**Computed distance to the site's neighbours and density of states near the Fermi level across point defects in crystals that contain rhodium**

All 14 point defects in crystals that contain rhodium in the table were run with r2SCAN+rVV10 in the unnamed code, and the columns give distance to the site's neighbours and density of states near the Fermi level.

```
crystal     crystal structure                                                              defect  mean distance to neighbours (Å)  DOS within 0.4 eV of the Fermi level (states/eV per atom)
Rh                        fcc                                          Ni-doped, cell of 27 atoms                           2.6613                                                       1.38
Cr3Rh                   Pm-3n                                          Ni-doped, cell of 32 atoms                           2.4828                                                       1.32
CoRh                     R-3m                                          Ni-doped, cell of 32 atoms                           2.5662                                                       1.00
CrRh3              Cu3Au type                                          Fe-doped, cell of 32 atoms                           2.6718                                                       0.97
RhMo                     R-3m  Ni-doped, −1% biaxial strain in the (0001) plane, cell of 32 atoms                           2.6974                                                       0.92
CaRh2             cubic Laves                                          Pt-doped, cell of 24 atoms                           2.6693                                                       0.85
Al4RhRu3                Im-3m                                          Pt-doped, cell of 32 atoms                           2.6098                                                       0.60
Ti2Rh                  I4/mmm                                                              10% Nb                           2.9024                                                       0.55
ThRh2Si2               I4/mmm                                          Bi-doped, cell of 25 atoms                           2.6858                                                       0.53
Al4Ni3Rh               P4/mmm                                          Mn-doped, cell of 32 atoms                           2.4560                                                       0.46
CuRh2Si               Heusler                                          Ni-doped, cell of 32 atoms                           2.5013                                                       0.44
TaAl5Rh4               P4/mmm                                          Co-doped, cell of 40 atoms                           2.5795                                                       0.28
Rh3Se8                    R-3                                          Ni-doped, cell of 33 atoms                           2.4959                                                       0.27
MnAl2FeRh4             P4/mmm                                          Mg-doped, cell of 32 atoms                           2.6170                                                       0.20
```

Ni-doped Rh has the highest density of states near the Fermi level here (1.38 states/eV per atom), and Mg-doped MnAl2FeRh4 the lowest (0.20 states/eV per atom). There's no obvious connection between distance to the site's neighbours and density of states near the Fermi level in these numbers. With distance to the site's neighbours values of 2.4828 Å and 2.4959 Å, Ni-doped Cr3Rh and Ni-doped Rh3Se8 are nearly matched, whereas their density of states near the Fermi level comes out at 1.32 states/eV per atom and 0.27 states/eV per atom.